# Comparison of crystals of space group C222 that contain nickel by lattice parameter b, lattice parameter a and minimum optical phonon frequency

For 9 crystals of space group C222 that contain nickel, the table gives the lattice parameter b, lattice parameter a and minimum optical phonon frequency. These are calculated values, obtained with SevenNet-l3i5 in SevenNet 0.13.0.

| crystal | b (Å) | a (Å) | min. optical phonon at Γ (cm⁻¹) |
|---|---|---|---|
| NiCuSn8 | 11.82 | 6.3811 | 31.4 |
| NiAuSn8 | 11.77 | 6.4972 | 30.1 |
| NiPdSn8 | 11.72 | 6.4164 | 35.0 |
| CoNiSn8 | 11.65 | 6.2938 | 39.5 |
| In8CdNi | 11.37 | 6.7084 | 24.2 |
| Hf2CoNi3Si4 | 9.70 | 5.2914 | 48.6 |
| Ti3Al4Ni2 | 8.38 | 4.7243 | −99.2 |
| Ta3Al4Ni2 | 8.33 | 4.8803 | −64.0 |
| Al4Ni2Mo3 | 7.95 | 4.7258 | −96.0 |

At 6.7084 Å, In8CdNi tops the table in lattice parameter a, while Ti3Al4Ni2 sits at the bottom with 4.7243 Å. As a rough rule in this set, the larger the lattice parameter a, the larger the lattice parameter b, with some pairs breaking the pattern. There are exceptions, In8CdNi among them. Its lattice parameter a (6.7084 Å) is larger than that of NiCuSn8 (6.3811 Å), while its lattice parameter b (11.37 Å) is smaller than that of NiCuSn8 (11.82 Å). If you separate out the 3 crystals that contain aluminium, their mean lattice parameter a comes to 4.7768 Å. The remaining crystals have a mean of 6.2647 Å. The phonon frequencies below follow the usual convention, with imaginary values printed as negative numbers. Their presence means this form of the structure is not stable.